The effective hole mass, effective electron mass and minimum direct gap of 8 crystals that contain sulfur were computed with GPAW 26.7.0, using GLLB-SC, and are shown in the following table. All structures come from a preceding relaxation carried out with r2SCAN+D3(BJ). Mind that the mean atomic mass is not calculated here. It is fixed by the chemical formula.

| crystal | hole mass (mₑ) | mean atomic mass (u) | electron mass (mₑ) | minimum direct gap (eV) |
|---|---|---|---|---|
| NbS2Cl2 (C2/m) | 2.2 | 45.6 | 1.91 | 2.448 |
| Al2Ga6Te3Se3S2 (Pm) | 0.4 | 72.3 | 0.56 | 1.787 |
| WS2 (P6_3/mmc) | 0.7 | 82.7 | 0.56 | 2.161 |
| HfSn2S6 (P-3m1) | 1.2 | 67.6 | 0.54 | 2.745 |
| Hf2Se3S (Pm) | 0.3 | 104.3 | 0.53 | 1.461 |
| ZrPtS4 (P2/m) | 0.6 | 69.1 | 0.45 | 1.490 |
| Sn3Se2S4 (P-1) | 0.9 | 71.4 | 0.41 | 2.199 |
| ZnPS3 (C2/m) | 0.7 | 38.5 | 0.32 | 3.809 |

The effective hole mass ranges from 0.3 mₑ for Hf2Se3S to 2.2 mₑ for NbS2Cl2. Crystals with a larger effective hole mass mostly have a larger minimum direct gap as well. Compare NbS2Cl2 with ZnPS3. The effective hole mass of NbS2Cl2 is larger (2.2 mₑ against 0.7 mₑ), while its minimum direct gap is smaller (2.448 eV against 3.809 eV), contrary to the tendency. Averaged over the 3 crystals that contain selenium, the effective hole mass is 0.5 mₑ. The remaining crystals give a mean of 1.1 mₑ.